The unnamed code was used with PBEsol to calculate mean nearest-neighbour distance and band gap. The calculations cover 13 crystals of space group Cm that contain phosphorus. The table below gives the results. The column for mean atomic mass does not come from the calculations. It is derived from the formula of each crystal.

```
crystal      mean atomic mass (u)  mean nearest-neighbour distance (Å)  band gap (eV)
Al4AsP3                     34.47                                2.376            1.3
Al3InAsP3                   45.45                                2.397            1.4
Ga4AsP3                     55.84                                2.362            1.3
Al3InAs3P                   56.44                                2.427            1.3
Co3Ni3As4P2                 59.54                                2.238            0.0
Ga5As4P                     67.93                                2.413            0.7
Cs4P2S5                     68.54                                2.581            2.1
GaIn3AsP3                   72.75                                2.464            0.4
In4AsP3                     78.39                                2.553            0.3
GaInSbP                     84.32                                2.494            0.0
Sn2P2IBr                    84.36                                2.663            0.4
Ta2As3P                    102.94                                2.565            0.0
In5Bi2AsP2                 112.89                                2.633            0.0
```

The mean atomic mass and the mean nearest-neighbour distance mostly rise together. Where the mean atomic mass is higher, the mean nearest-neighbour distance is usually larger too. The tendency does not hold for every pair. For Co3Ni3As4P2, the mean atomic mass is higher than for Al3InAsP3 (59.54 u and 45.45 u), but the mean nearest-neighbour distance is smaller (2.238 Å and 2.397 Å).